# A comparison of mean nearest-neighbour distance and band gap among films with (11-20) faces

Here we give the mean nearest-neighbour distance and band gap for 16 films with (11-20) faces. These are calculated values, obtained with PBEsol in VASP 6.6.1.

| crystal | crystal structure | film | mean nearest-neighbour distance (Å) | band gap (eV) |
|---|---|---|---|---|
| SnPbTeSe(11-20) | R3m | 8.7 Å | 2.84 | 0.7 |
| Ag(11-20) | R-3m | 8.6 Å | 2.78 | 0.0 |
| SrSi2(11-20) | – | 10 Å, Sr at the surface | 2.67 | 0.0 |
| CaGe2(11-20) | R-3m | 8.0 Å | 2.62 | 0.0 |
| CdHg2Se3(11-20) | P3m1 | 8.7 Å | 2.59 | 0.8 |
| Al5In2Cu7(11-20) | – | 10 Å, In at the surface | 2.51 | 0.0 |
| CoPt(11-20) | R-3m | 6.7 Å | 2.50 | 0.0 |
| AlIn2SbP2(11-20) | P-3m1 | 3.8 Å | 2.49 | 0.0 |
| ZnGaPS(11-20) | R3m | 5.7 Å | 2.30 | 1.1 |
| Ni2PtSi4(11-20) | R-3m | 7.3 Å | 2.29 | 0.0 |
| SrCaN(11-20) | – | 7 Å, Sr at the surface | 2.28 | 0.0 |
| MgSnCS(11-20) | R3m | 3.8 Å | 2.13 | 0.9 |
| TaNbN2(11-20) | P-6m2 | 5.9 Å | 2.06 | 0.0 |
| Nb2CN(11-20) | P3m1 | 4.9 Å | 2.00 | 0.0 |
| CoPdO2(11-20) | R-3m | 8.4 Å | 1.88 | 0.0 |
| AlBN2(11-20) | R3m | 8.5 Å | 1.59 | 2.4 |

Knowing the mean nearest-neighbour distance of a crystal in this set tells us little about its band gap. Compare ZnGaPS(11-20) (mean nearest-neighbour distance 2.30 Å, band gap 1.1 eV) with SrCaN(11-20) (mean nearest-neighbour distance 2.28 Å, band gap 0.0 eV). The mean nearest-neighbour distance nearly agrees, while the band gap does not.